Calculated effective hole mass and minimum direct gap for crystals that contain magnesium

GPAW 26.7.0 was used with revPBE for all entries. The table holds effective hole mass and minimum direct gap. It covers 13 crystals that contain magnesium. The structures came from an earlier relaxation. That relaxation used PBE.

```json
[
  {"crystal": "MgHgS2", "structure": "R3m", "hole mass (mₑ)": 0.30, "minimum direct gap (eV)": 0.801},
  {"crystal": "Mg3Zn2CdTe6", "structure": "P3m1", "hole mass (mₑ)": 0.36, "minimum direct gap (eV)": 1.175},
  {"crystal": "LiMgP", "structure": "Pnma", "hole mass (mₑ)": 0.34, "minimum direct gap (eV)": 1.183},
  {"crystal": "Mg3Zn2CdSe6", "structure": "P3m1", "hole mass (mₑ)": 0.48, "minimum direct gap (eV)": 1.340},
  {"crystal": "BaSrMg4Sb4", "structure": "P-3m1", "hole mass (mₑ)": 0.23, "minimum direct gap (eV)": 1.480},
  {"crystal": "BaSrMg4As4", "structure": "P-3m1", "hole mass (mₑ)": 0.26, "minimum direct gap (eV)": 1.481},
  {"crystal": "BaSrMg4P4", "structure": "P-3m1", "hole mass (mₑ)": 0.35, "minimum direct gap (eV)": 1.715},
  {"crystal": "Mg6TeSe5", "structure": "P3m1", "hole mass (mₑ)": 0.54, "minimum direct gap (eV)": 1.747},
  {"crystal": "Mg2SO4", "structure": "P2/c", "hole mass (mₑ)": 0.59, "minimum direct gap (eV)": 1.822},
  {"crystal": "Mg2Zn2SeS3", "structure": "P3m1", "hole mass (mₑ)": 0.45, "minimum direct gap (eV)": 1.843},
  {"crystal": "Mg3Zn2CdS6", "structure": "P3m1", "hole mass (mₑ)": 0.66, "minimum direct gap (eV)": 2.026},
  {"crystal": "MgZn3SeS3", "structure": "Pm", "hole mass (mₑ)": 0.43, "minimum direct gap (eV)": 2.048},
  {"crystal": "MgSiO3", "structure": "Ibam", "hole mass (mₑ)": 2.29, "minimum direct gap (eV)": 4.896}
]
```

Among these crystals, MgSiO3 has the largest minimum direct gap. MgHgS2 has the smallest one. Compare the effective hole mass with the minimum direct gap. Crystals with a larger effective hole mass mostly have a larger minimum direct gap too. This is a tendency, not a rule.

An exception is Mg3Zn2CdTe6 compared with BaSrMg4As4. Its effective hole mass is larger: 0.36 mₑ versus 0.26 mₑ. Its minimum direct gap is smaller: 1.175 eV versus 1.481 eV. Here the minimum direct gap drops steadily: Mg3Zn2CdS6 2.026 eV, Mg3Zn2CdSe6 1.340 eV, Mg3Zn2CdTe6 1.175 eV. The only change is one element, going down its group.